## Results for films with (110) faces: work function and density of states near the Fermi level

Using SIESTA 5.4.2 at the PBEsol level, we calculated the work function and density of states near the Fermi level of 12 films with (110) faces. The results are tabulated below. Structural relaxation was carried out separately, using PBE, before the properties were calculated.

```
crystal           crystal structure                     film  work function (eV)  DOS within 0.2 eV of the Fermi level (states/eV per atom)
Pd4Pt2Si2Ge(110)               Amm2                    6.9 Å                 4.7                                                      0.317
HfTiCN(110)                  P4/mmm                    4.4 Å                 2.8                                                      0.329
ZrN(110)                  rock salt                   11.4 Å                 2.4                                                      0.388
AlRh(110)                 CsCl type                    4.2 Å                 4.7                                                      0.577
AlGa2Co3(110)                     –  12 Å, Al at the surface                 4.8                                                      0.608
TiTaSi4(110)                   F222                    6.3 Å                 4.1                                                      0.650
TiAlCu2(110)                   P4mm                   10.3 Å                 4.1                                                      0.752
WMoSi2Ge2(110)                 P4mm                    4.6 Å                 4.5                                                      0.785
TiGa2Co3(110)                     –  12 Å, Ti at the surface                 4.2                                                      0.823
NbAlCo2(110)                 P4/mmm                    5.9 Å                 4.1                                                      0.857
CoNi2Cu3(110)                  Pmmm                    6.2 Å                 5.0                                                      0.966
Ni(110)                         fcc                    8.7 Å                 4.2                                                      1.942
```

The work function ranges from 2.4 eV for ZrN(110) to 5.0 eV for CoNi2Cu3(110). Sorting by work function does not bring the density of states near the Fermi level into any recognisable order.